Results for crystals that contain caesium: band gaps

For 14 crystals that contain caesium I calculated the band gaps with PBE, using CP2K. The results are in the table. The structures were not relaxed in these runs, as that had already been done with PBEsol. The mean atomic mass was not a result of the calculations but followed from the formula. With PBE, calculated band gaps tend to come out smaller than the measured values. Some of these crystals exist only on paper, and calculations like these did not tell whether all of them can be made.

| crystal | structure | band gap (eV) | mean atomic mass (u) |
|---|---|---|---|
| CsBi2 | cubic Laves | 0.000 | 183.6 |
| Cs2HgSe | Pm-3m | 0.307 | 136.3 |
| Cs4Au6S5 | P31m | 2.262 | 124.9 |
| Cs3RbI2Br2 | R-3m | 3.982 | 112.2 |
| Cs2Pb2Br3Cl3 | P4mm | 1.467 | 102.6 |
| Cs4SnTeS3 | R3m | 1.901 | 97.1 |
| Cs2NbCuSe4 | Fddd | 1.690 | 92.3 |
| Cs2NF | Imm2 | 0.000 | 74.7 |
| Cs4ZnCl6 | Im-3m | 3.946 | 73.6 |
| CsCuSnN2 | P-4m2 | 0.000 | 68.6 |
| CsGaRe2O6 | P4/mmm | 0.000 | 67.1 |
| CsSc2AsC | P4mm | 0.830 | 62.0 |
| Cs2ScCuCl6 | P-3m1 | 1.606 | 58.7 |
| CsNb2SbO7 | P4/mmm | 1.458 | 50.2 |

The band gap did not follow the mean atomic mass in any clear way here.